### Films with (001) faces compared by minimum direct gap and ionisation energy

The table lists minimum direct gap and ionisation energy for 11 films with (001) faces, all computed with WC in GPAW. Relaxation was done separately, with r2SCAN.

| crystal | crystal structure | film | minimum direct gap (eV) | ionisation energy (eV) |
|---|---|---|---|---|
| MgGeO3(001) | Pnma | 5.0 Å | 2.479 | 6.17 |
| YAsO4(001) | I4_1/a | 11.1 Å | 3.895 | 7.35 |
| TiO2(001) | Pnma | 4.5 Å | 2.061 | 6.28 |
| Li4HN(001) | I4_1/a | 12.3 Å | 1.258 | 2.39 |
| PbS(001) | rock salt | 6.0 Å | 1.680 | 4.54 |
| BeO(001) | P4_2/mnm | 8.1 Å | 5.996 | 6.77 |
| PbSe(001) | rock salt | 9.2 Å | 0.785 | 4.46 |
| InAs(001) | Pa-3 | 11.1 Å | 0.418 | 4.71 |
| CsReO4(001) | I4_1/amd | 14.7 Å | 4.190 | 7.37 |
| ZrTiO4(001) | C2/m | 21.7 Å | 2.621 | 6.24 |
| GeO2(001) | P4_12_12 | 18.0 Å | 2.255 | 7.99 |

- The largest minimum direct gap belongs to BeO(001) (5.996 eV) and the smallest to InAs(001) (0.418 eV).
- Crystals with a larger minimum direct gap mostly have a higher ionisation energy too.
- BeO(001) breaks the pattern relative to GeO2(001), with a larger minimum direct gap (5.996 eV vs 2.255 eV) but a lower ionisation energy (6.77 eV vs 7.99 eV).
- For the 7 entries that contain oxygen, the minimum direct gap averages 3.357 eV. The remaining ones average 1.035 eV.